### Table of density and volume per atom for crystals that contain hydrogen

I calculated the density and volume per atom of 10 crystals that contain hydrogen with PET-OMAD-S, using UPET, and the table lists the results. The column of mean atomic mass needs no calculation, since the formula fixes it.

```
crystal         structure  density (g/cm³)  volume per atom (Å³)  mean atomic mass (u)
AlH3                 Pnnm            1.307                 9.532                   7.5
NaHS               Pmc2_1            1.439                21.569                  18.7
KH              rock salt            1.512                22.029                  20.1
RbScH4              I-4m2            2.371                15.696                  22.4
KNbH3    cubic perovskite            3.672                12.213                  27.0
InHF2              P4/mmm            3.903                16.361                  38.5
CsKH2              P4/mmm            2.690                26.857                  43.5
In2H2C              I-4m2            4.472                18.096                  48.7
K2HI               P4/mmm            2.326                36.786                  51.5
HfH2               I4/mmm           11.777                 8.483                  60.2
```

The highest density in the table belongs to HfH2 (11.777 g/cm³), the lowest to AlH3 (1.307 g/cm³). A higher density mostly goes with a higher mean atomic mass in this table. The mean atomic mass of KNbH3 is lower than that of K2HI (27.0 u against 51.5 u), even though KNbH3 has the higher density (3.672 g/cm³ against 2.326 g/cm³). Density is mean atomic mass over volume per atom. The volume per atom of K2HI is 36.786 Å³, that of KNbH3 is 12.213 Å³, and this difference more than makes up for the heavier atoms of K2HI. The density hardly differs between RbScH4 (2.371 g/cm³) and K2HI (2.326 g/cm³), yet the mean atomic mass does: 22.4 u against 51.5 u.